# Density, elastic constant C44 and elastic constant C12 of crystals of space group P-4m2

Density, elastic constant C44 and elastic constant C12, calculated with PBEsol in the unnamed plane-wave code, for 12 crystals of space group P-4m2. Values are below.

| crystal | density (g/cm³) | C44 (GPa) | C12 (GPa) |
|---|---|---|---|
| Al2W5Mo | 14.652 | 123.03 | 127.90 |
| TiIr2Mo5 | 12.578 | 87.62 | 172.72 |
| TiPt2Mo5 | 12.492 | 71.92 | 165.93 |
| Hf2SiGeSe2 | 9.499 | 92.46 | 76.24 |
| Al2RuMo5 | 8.972 | 102.56 | 141.00 |
| Ba2CdSe2F2 | 5.712 | 31.31 | 25.23 |
| In3AgAs2Se2 | 5.677 | 24.44 | 31.30 |
| Ga3CuP2Se2 | 4.923 | 50.75 | 33.74 |
| LiGa3As2Se2 | 4.772 | 24.65 | 17.34 |
| ZnCuS2 | 4.459 | 36.39 | 57.76 |
| GaBP2 | 3.823 | 100.53 | 35.78 |
| LiAl3As2Se2 | 3.599 | 25.32 | 19.85 |

For density, Al2W5Mo is at the top with 14.652 g/cm³ and LiAl3As2Se2 at the bottom with 3.599 g/cm³. Crystals with a higher density mostly have a higher elastic constant C12 too. Not without exceptions. Ba2CdSe2F2 and ZnCuS2 go against this. Density: 5.712 g/cm³ for Ba2CdSe2F2, 4.459 g/cm³ for ZnCuS2. Elastic constant C12: 25.23 GPa for Ba2CdSe2F2, 57.76 GPa for ZnCuS2. So Ba2CdSe2F2 has the higher density but the lower elastic constant C12. 4 crystals contain molybdenum. Their mean density is 12.174 g/cm³. The others average 5.308 g/cm³.